Here are the minimum optical phonon frequency and effective hole mass of 9 crystals of space group P-3m1, as obtained from LDA calculations with SIESTA.

| crystal | min. optical phonon at Γ (cm⁻¹) | hole mass (mₑ) |
|---|---|---|
| Ca2MgS3 | 137 | 0.475 |
| Li2MgO2 | 322 | 1.228 |
| BaNa2S2 | 114 | 0.886 |
| CaMg2Bi2 | 61 | 0.104 |
| GaAu2BiO4 | 30 | 0.425 |
| GaCu2BiO4 | 23 | 1.790 |
| In2SeS | 20 | 0.143 |
| GaAg2BiO4 | 11 | 1.592 |
| Ca2MgSe3 | 97 | 0.375 |

The minimum optical phonon frequency does not follow the effective hole mass in any clear way across these crystals. Split the table into the 4 crystals that contain oxygen and the others: the mean effective hole mass is 1.259 mₑ for the first group and 0.397 mₑ for the second.

The series GaCu2BiO4 1.790 mₑ, GaAg2BiO4 1.592 mₑ, GaAu2BiO4 0.425 mₑ changes one element down a group, and the effective hole mass decreases at every step. CaMg2Bi2 sits at the low end with an effective hole mass of 0.104 mₑ, and GaCu2BiO4 at the high end with 1.790 mₑ.